So far, 12 crystals of space group P-6 have been calculated with PBEsol in the unnamed code, and their Drude plasma energy and Poisson's ratio are listed in the table.

| crystal | Drude plasma energy (eV) | Poisson's ratio |
|---|---|---|
| Ta2VN3 | 2.810 | 0.2548 |
| TaNbVN3 | 2.827 | 0.2592 |
| TaReMoP3 | 2.963 | 0.2619 |
| HfTaVN3 | 3.157 | 0.2638 |
| TiTaVN3 | 3.174 | 0.2619 |
| ZrTaVN3 | 3.193 | 0.2665 |
| Ta2NbN3 | 3.252 | 0.2520 |
| TaVMoP3 | 3.556 | 0.2368 |
| TaWMoP3 | 3.692 | 0.2488 |
| TaNbMoP3 | 3.885 | 0.2443 |
| Ta2MoN3 | 4.245 | 0.3082 |
| Ta2WN3 | 4.417 | 0.3140 |

Ranked by Drude plasma energy, Ta2WN3 stands at the top with 4.417 eV and Ta2VN3 at the bottom with 2.810 eV. As far as this table goes, knowing the Poisson's ratio says little about the Drude plasma energy. Of the crystals listed, 6 contain vanadium. Their mean Drude plasma energy is 3.119 eV, while the remaining ones average 3.742 eV.